The following table gives band gap, mean nearest-neighbour distance and maximum zone-centre phonon frequency without LO shift for 6 crystals that contain nitrogen. These are calculated values, obtained with VASP 6.6.1 at the revTPSS level.

| crystal | structure | band gap (eV) | mean nearest-neighbour distance (Å) | max. phonon at Γ, no LO shift (cm⁻¹) |
|---|---|---|---|---|
| ScN | rock salt | 0.00 | 2.2575 | 327.1 |
| AlN | rock salt | 4.74 | 2.0278 | 457.4 |
| ZrN | rock salt | 0.00 | 2.2913 | 502.0 |
| HfN | rock salt | 0.00 | 2.2554 | 514.5 |
| AlN | NiAs type | 4.89 | 2.0431 | 783.1 |
| InBN2 | P-4m2 | 0.57 | 1.7833 | 870.4 |

Broadly, mean nearest-neighbour distance and band gap move in opposite directions: where the mean nearest-neighbour distance is larger, the band gap is usually smaller. Compare AlN (NiAs type) with InBN2: mean nearest-neighbour distance 2.0431 Å against 1.7833 Å, band gap 4.89 eV against 0.57 eV. Here the larger mean nearest-neighbour distance comes with a larger band gap, contrary to the tendency.